In the table below are the band gap and electron affinity of 8 films that contain tellurium. These values were not taken from elsewhere but calculated by us with PBE in Quantum ESPRESSO 7.5. Structural relaxation had already been carried out with PBEsol before these values were calculated.

```
crystal          crystal structure    film  band gap (eV)  electron affinity (eV)
InTe(110)                     C2/m   8.3 Å            0.4                   4.710
CdHg2Te3(010)                 Imm2  20.7 Å            0.4                   4.596
Sc2GeTe3Se(100)               Imm2   8.6 Å            0.4                   4.165
Cd2TeSe(11-20)                P3m1  11.1 Å            1.3                   4.089
Pb5TeSe4(110)                 C2/m   8.2 Å            1.0                   3.646
CdTe(11-20)               wurtzite   9.2 Å            1.7                   3.637
BaTe(110)                rock salt  19.7 Å            1.2                   2.691
Na2Te(311)            antifluorite   8.7 Å            1.3                   2.528
```

Although the electron affinity of Sc2GeTe3Se(100) (4.165 eV) is very close to that of Cd2TeSe(11-20) (4.089 eV), the two differ clearly in band gap, with 0.4 eV against 1.3 eV. There is a general tendency for the band gap to be smaller where the electron affinity is larger, even if not every crystal follows it. The comparison between Cd2TeSe(11-20) and BaTe(110) runs the other way. Although the electron affinity of Cd2TeSe(11-20) is larger, at 4.089 eV against 2.691 eV, its band gap is larger, at 1.3 eV against 1.2 eV.